The lattice parameter a, minimum direct gap and formation energy given here for 9 crystals of space group P3m1 that contain tellurium are results of rev-vdW-DF2 calculations carried out with VASP.

```
crystal      a (Å)  minimum direct gap (eV)  formation energy (eV/atom)
Mo4Te2Se3S3   3.30                    0.799                      -0.663
Pb2SbAsTe5    4.37                    0.255                      -0.190
Sc2GeSb2Te7   4.21                    0.524                      -0.574
Zn2PbTe3      4.39                    1.242                      -0.288
W2TeSe3       3.36                    1.128                      -0.404
Ga3InTe4      4.17                    0.158                      -0.302
GeBi3SbTe7    4.37                    0.317                      -0.184
Zn2GeTe3      4.33                    0.967                      -0.194
ScGe2BiTe5    4.24                    0.670                      -0.434
```

Among the crystals listed, the lattice parameter a is largest for Zn2PbTe3 at 4.39 Å and smallest for Mo4Te2Se3S3 at 3.30 Å. The lattice parameter a mostly increases along with the formation energy. W2TeSe3 does not follow this tendency. Compared with Sc2GeSb2Te7, it has the higher formation energy (-0.404 eV/atom against -0.574 eV/atom), but the smaller lattice parameter a (3.36 Å against 4.21 Å). A mean lattice parameter a of 4.29 Å is found for the 4 crystals that contain germanium, compared with 3.92 Å for the rest. The calculations do not indicate whether each crystal can be made, and some of those listed exist only on paper.